Here we have 8 crystals of space group I4/mmm, and for each of them the Fermi velocity and lattice parameter a as calculated with PBE+rVV10L. The calculations were run in VASP.

```
crystal	mean Fermi velocity (×10⁵ m/s)	a (Å)
Hf2Au	4.889	3.23
WGe2	4.548	3.34
TaAl3	3.423	3.85
ScCu2	4.960	3.29
GaIn2	11.065	3.30
NbPd3	4.468	3.91
NbGa3	3.392	3.81
WAs2	5.257	3.12
```

The highest Fermi velocity in the table belongs to GaIn2, at 11.065 ×10⁵ m/s, and the lowest to NbGa3, at 3.392 ×10⁵ m/s. If we compare the lattice parameter a with the Fermi velocity, the one generally rises as the other falls, though not in every case. One exception is GaIn2 compared with Hf2Au. Although the lattice parameter a of GaIn2 is larger, at 3.30 Å against 3.23 Å, its Fermi velocity of 11.065 ×10⁵ m/s is higher than the 4.889 ×10⁵ m/s of Hf2Au. ScCu2 and GaIn2 have nearly the same lattice parameter a, 3.29 Å and 3.30 Å, yet their Fermi velocities differ clearly: 4.960 ×10⁵ m/s against 11.065 ×10⁵ m/s.